**Table of minimum direct gaps for crystals of space group P-6m2**

The minimum direct gaps listed here for 7 crystals of space group P-6m2 are calculated values (WC, FLEUR). Relaxation of the structures had been done earlier, with PBEsol. The mean atomic mass follows directly from each formula and is not an output of the calculations.

```
crystal  minimum direct gap (eV)  mean atomic mass (u)
GaAlN2                      1.84                    31
Li6AsN                      1.13                    16
Si3Ge                       0.64                    39
K4PCl                       0.59                    37
Cs4PCl                      0.57                   100
SiGe                        0.45                    50
KZnAs                       0.38                    60
```

Crystals with a higher mean atomic mass tend to have a smaller minimum direct gap. The tendency fails for GaAlN2 compared with Li6AsN. Its mean atomic mass is higher (31 u against 16 u), but its minimum direct gap is larger (1.84 eV against 1.13 eV). The minimum direct gap ranges from 0.38 eV for KZnAs to 1.84 eV for GaAlN2.